A table of crystals of two elements and their minimum optical phonon frequency, volume per atom and density

The table lists 10 crystals of two elements. For each one it gives the minimum optical phonon frequency, volume per atom and density. All values were calculated with PBE+D3 in CP2K 2026.2.

| crystal | min. optical phonon at Γ (cm⁻¹) | volume per atom (Å³) | density (g/cm³) |
|---|---|---|---|
| BaSb2 (P6/mmm) | -62.6 | 36.142 | 5.833 |
| Hg3As2 (Pn-3m) | -48.4 | 27.566 | 9.055 |
| Bi4P (I4/mmm) | 26.6 | 28.088 | 10.250 |
| InAs (wurtzite) | 36.7 | 29.154 | 5.404 |
| Ba2O3 (I4_1md) | 43.4 | 19.648 | 5.454 |
| Sb2S3 (R-3m) | 57.5 | 24.407 | 4.622 |
| SiGe9 (I-4m2) | 60.9 | 23.459 | 4.826 |
| Li3Cd (Fm-3m) | 182.9 | 17.435 | 3.172 |
| Li3Ag (Fm-3m) | 187.1 | 15.440 | 3.460 |
| Li2Se (antifluorite) | 299.2 | 17.028 | 3.018 |

At the top for minimum optical phonon frequency stands Li2Se, with 299.2 cm⁻¹. At the bottom stands BaSb2, with -62.6 cm⁻¹. As a rule, the density goes down as the minimum optical phonon frequency goes up. It is a tendency, not a law. The tendency does not hold for Bi4P and BaSb2. With 26.6 cm⁻¹ against -62.6 cm⁻¹, Bi4P has the higher minimum optical phonon frequency, but with 10.250 g/cm³ against 5.833 g/cm³, its density is higher. 3 crystals in the table contain lithium. Their mean minimum optical phonon frequency is 223.1 cm⁻¹. For the rest, it is 16.3 cm⁻¹. A minus sign in this table has a special meaning. It marks an imaginary phonon frequency. Such a frequency tells us the structure cannot stay stable as it is.